## Calculated minimum direct gaps of crystals of space group Imm2 that contain arsenic

For 7 crystals of space group Imm2 that contain arsenic, minimum direct gaps were calculated with HSE06@PBE, using GPAW. All geometries come from an earlier relaxation with PBE. The mean atomic mass is not a calculated result. It follows from the formula.

```
crystal    mean atomic mass (u)  minimum direct gap (eV)
Al5AsP4                   33.37                      2.2
Al3As2P                   43.63                      2.3
Al5As4P                   46.56                      2.1
B3SbAs2                   50.67                      2.0
Ga5AsP4                   54.74                      2.1
Al2Ga3As5                 63.77                      1.4
In5AsP4                   77.29                      0.8
```

A lower mean atomic mass is mostly found in crystals whose minimum direct gap is larger. Al3As2P does not fit this trend. Its minimum direct gap is larger than that of Al5AsP4 (2.3 eV against 2.2 eV), yet its mean atomic mass is higher (43.63 u against 33.37 u). The minimum direct gap is largest for Al3As2P, at 2.3 eV, and smallest for In5AsP4, at 0.8 eV.